Calculated values of maximum gap near the Fermi level, distance to the site's neighbours and change in volume per atom follow for 13 point defects in crystals that contain sulfur. Method: PBEsol. Program: GPAW.

\begin{tabular}{lrrrrr}
\hline
crystal & crystal structure & defect & max. gap near the Fermi level (eV) & mean distance to neighbours (Å) & change in volume (\%) \\
\hline
MnS & R-3m & Ag-doped, cell of 28 atoms & 0.3 & 2.6358 & 0.6 \\
CrCuSnS4 & Imma & Hf-doped, cell of 28 atoms & 0.3 & 2.5166 & -0.7 \\
TiSn3S8 & R-3m & In-doped, cell of 24 atoms & 0.5 & 2.6171 & -0.1 \\
Cd2SeS & P3m1 & 6.25\% Ga & 0.5 & 2.4616 & -0.1 \\
SnS2 & Fd-3m & Ti-doped, cell of 24 atoms & 0.6 & 2.4554 & -1.9 \\
ZnCdSeS & R3m & 14.3\% Br & 1.0 & 2.7619 & 3.0 \\
Zn2SeS & R3m & As-doped, cell of 28 atoms & 1.2 & 2.3736 & -0.2 \\
Na3AsS4 & I-43m & Sn-doped, cell of 32 atoms & 1.4 & 2.3952 & 0.6 \\
NbCu3S4 & P-43m & 12.5\% P & 1.4 & 2.3323 & 0.1 \\
TaCu3S4 & P-43m & 6.25\% As & 1.7 & 2.4421 & 0.6 \\
Ga2TeS2 & I4\_1md & Hg-doped, cell of 30 atoms & 1.8 & 2.6307 & 1.4 \\
Ga2CdS4 & I-4 & Al-doped, cell of 35 atoms & 2.1 & 2.3008 & -0.1 \\
BaNa4S2I2 & P4/mmm & 25\% Te & 2.1 & 3.6195 & -0.8 \\
\hline
\end{tabular}

The change in volume per atom ranges from -1.9 % for Ti-doped SnS2 to 3.0 % for ZnCdSeS with 14.3% Br. There is no clear relation between the distance to the site's neighbours and the change in volume per atom in this table. The 3 crystals that contain tin have a mean change in volume per atom of -0.9 %. The others average 0.5 %.